For 12 crystals of space group Imm2 that contain tin, the table gives the mean nearest-neighbour distance and bulk modulus as calculated with PBEsol in VASP.

| crystal | mean nearest-neighbour distance (Å) | bulk modulus (GPa) |
|---|---|---|
| Si4SnC5 | 1.91 | 201 |
| SiGe2SnO8 | 1.85 | 230 |
| Si3GeSn2 | 2.47 | 67 |
| HfSiGeSnO8 | 1.87 | 220 |
| SiGeSn2O8 | 1.86 | 209 |
| Si2GeSnO8 | 1.81 | 237 |
| Si9Sn | 2.37 | 86 |
| Si7GeSn2 | 2.42 | 77 |
| Mg6SiGeSn | 2.77 | 51 |
| SiSnC2O8 | 1.43 | 98 |
| Si3Ge2Sn | 2.43 | 73 |
| Si5Sn | 2.38 | 82 |

Crystals with a larger mean nearest-neighbour distance mostly have a lower bulk modulus. HfSiGeSnO8 and SiSnC2O8 are an exception. With 1.87 Å against 1.43 Å, HfSiGeSnO8 has the larger mean nearest-neighbour distance, yet its bulk modulus of 220 GPa is higher than the 98 GPa of SiSnC2O8. The 5 crystals that contain oxygen have a mean bulk modulus of 199 GPa, the others one of 91 GPa. The highest bulk modulus belongs to Si2GeSnO8 at 237 GPa, the lowest bulk modulus to Mg6SiGeSn at 51 GPa.